Table of surface energy, mean nearest-neighbour distance and density of states near the Fermi level for films that contain nickel

Values of surface energy, mean nearest-neighbour distance and density of states near the Fermi level are given for 10 films that contain nickel. All were calculated with r2SCAN in VASP.

```
crystal          crystal structure   film  surface energy (J/m²)  mean nearest-neighbour distance (Å)  DOS within 0.2 eV of the Fermi level (states/eV per atom)
KNi2Se2(101)                I4/mmm  3.7 Å                    0.3                                2.464                                                       0.80
TiAl2CoNi2(010)               Amm2  8.1 Å                    2.0                                2.357                                                       0.72
Ni2B(101)                   I4/mcm  6.4 Å                    2.5                                2.018                                                       0.62
GaNiIrBi(100)               Pmn2_1  5.9 Å                    1.1                                2.501                                                       0.61
LuNi2B2C(100)               I4/mmm  3.4 Å                    2.4                                1.797                                                       0.56
NiGe(010)                     Pnma  5.2 Å                    1.6                                2.304                                                       0.48
NiSi(110)                   P4/mmm  9.2 Å                    1.1                                2.406                                                       0.48
HfNiGe2(100)                Pmn2_1  5.8 Å                    1.4                                2.459                                                       0.47
NiRuSiGe(001)                 P2_1  4.6 Å                    1.8                                2.351                                                       0.38
NiPdSi2(110)                  Pmm2  9.1 Å                    0.8                                2.342                                                       0.24
```

Across the table, the density of states near the Fermi level ranges from 0.24 states/eV per atom for NiPdSi2(110) to 0.80 states/eV per atom for KNi2Se2(101). In this set, the density of states near the Fermi level shows no clear dependence on the mean nearest-neighbour distance. For the 3 entries that contain silicon, the mean density of states near the Fermi level is 0.37 states/eV per atom, compared with 0.61 states/eV per atom for all other entries. For TiAl2CoNi2(010) and NiRuSiGe(001), the mean nearest-neighbour distance is 2.357 Å and 2.351 Å respectively, nearly the same, whereas the density of states near the Fermi level is 0.72 states/eV per atom and 0.38 states/eV per atom.